## A table of crystals that contain niobium with their Debye temperature, formation energy and longitudinal speed of sound

For 14 crystals that contain niobium, the Debye temperature, formation energy and longitudinal speed of sound were calculated with r2SCAN, using the unnamed code, and are collected in the table that follows.

```
crystal              elastic Debye temperature (K)  formation energy (eV/atom)  longitudinal speed of sound (km/s)
Nb5VCoRh (Pmm2)                              426.4                     -0.1425                                6.14
NbWSi4 (Cmmm)                                645.5                     -0.3726                                7.54
NbWC (Pmn2_1)                                506.2                     -0.3757                                6.45
Nb2V2Si4As3P (I4mm)                          557.9                     -0.5503                                7.07
Ta2NbVC2 (P3m1)                              479.8                     -0.6258                                6.16
Nb3AlC2 (P6_3/mmc)                           641.3                     -0.6818                                7.73
NbC (rock salt)                              769.0                     -0.6929                                8.77
NbAl5Ir2 (I4/mmm)                            481.0                     -0.7266                                6.08
Ta3NbC4 (P4/mmm)                             612.5                     -0.7322                                7.01
NbVCS (R3m)                                  541.2                     -0.8621                                6.85
TiNbC2 (I4_1/amd)                            873.5                     -0.9102                                9.55
TaNb2N3 (R32)                                712.2                     -1.3362                                7.95
Ti2NbCN2 (I4/mmm)                            871.2                     -1.4832                                9.56
Ba2NbRuO6 (Fm-3m)                            462.6                     -2.6914                                6.33
```

In most cases, the crystals whose Debye temperature is higher are also those whose longitudinal speed of sound is higher. The tendency does not hold in every case. Compare NbAl5Ir2 and Ba2NbRuO6: the former has the higher Debye temperature (481.0 K against 462.6 K), but its longitudinal speed of sound is lower (6.08 km/s against 6.33 km/s). Averaged over the 4 crystals that contain vanadium, the Debye temperature is 501.3 K. For the remaining crystals the mean is 657.5 K.